Computed density, band gap and lattice parameter a for crystals of space group F-43m that contain oxygen

The following table gives density, band gap and lattice parameter a for 8 crystals of space group F-43m that contain oxygen. The values were obtained from PBE+D3(BJ) calculations performed with GPAW. The mean atomic mass requires no calculation beyond the formula and is given for reference.

```
crystal	density (g/cm³)	mean atomic mass (u)	band gap (eV)	a (Å)
CsClO4	3.06	39	5.425	7.9600
RbClO4	2.70	31	5.284	7.6862
KClO4	2.17	23	5.222	7.5175
Mg4SiSnO8	4.20	27	3.193	8.3771
MgGa4CdO8	5.72	39	2.202	8.5796
Be4TeO7	4.13	23	1.528	7.6241
Zn4SiSnO8	5.87	38	1.353	8.4656
Cd4SiSnO8	6.61	52	0.593	8.9957
```

Among the crystals listed, Cd4SiSnO8 has the largest lattice parameter a (8.9957 Å) and KClO4 the smallest (7.5175 Å). Crystals with a larger lattice parameter a tend to have a higher density as well. The tendency does not hold for CsClO4 and Be4TeO7. Although CsClO4 has a larger lattice parameter a (7.9600 Å, against 7.6241 Å for Be4TeO7), its density of 3.06 g/cm³ is lower than the 4.13 g/cm³ of Be4TeO7. Along KClO4 7.5175 Å, RbClO4 7.6862 Å, CsClO4 7.9600 Å, the lattice parameter a rises consistently as the varying element descends its group. Of the crystals listed, 3 contain silicon. Their mean lattice parameter a is 8.6128 Å, while that of the others is 7.8735 Å.